Calculated density and volume per atom of crystals that contain zinc

For 10 crystals that contain zinc, we report the density and volume per atom as obtained from calculations with PET-MAD-S 1.6, run in UPET. The column with the mean atomic mass is taken from the formula of each crystal rather than from the calculations.

```
crystal              mean atomic mass (u)  density (g/cm³)  volume per atom (Å³)
MgZnTe2 (P3m1)                       86.2             4.61                 31.06
Zn5CdTe3Se3 (P31m)                   88.3             5.51                 26.58
ZnBePb2As4 (I-42m)                   98.6             6.51                 25.15
Zn2CdHgS4 (Cm)                       71.5             5.27                 22.52
MgZn3Pb2S6 (P4/mmm)                  68.9             5.44                 21.04
Lu4Zn2CuIr (R-3m)                   135.8            11.58                 19.48
ZrTaZnPt (P4mm)                     133.2            12.71                 17.40
ZnCdSnO4 (Imma)                      51.5             6.70                 12.76
ZnNi (CsCl type)                     62.0             8.94                 11.52
ZnWO4 (P2/c)                         52.2             7.93                 10.93
```

As a rule, though not without exceptions, the crystals whose volume per atom is larger are those whose density is lower. An example that runs the other way is ZrTaZnPt, whose volume per atom of 17.40 Å³ is larger than the 10.93 Å³ of ZnWO4, while its density, 12.71 g/cm³, is higher than the 7.93 g/cm³ found for ZnWO4. The atoms of ZrTaZnPt are heavier on average than those of ZnWO4, at 133.2 u against 52.2 u. This is the entire reason why ZrTaZnPt is the denser crystal even though its volume per atom is larger, because density is the mean atomic mass divided by the volume per atom. Taken together, the 3 crystals in the table that contain cadmium reach a mean density of 5.83 g/cm³, while the others average 8.25 g/cm³.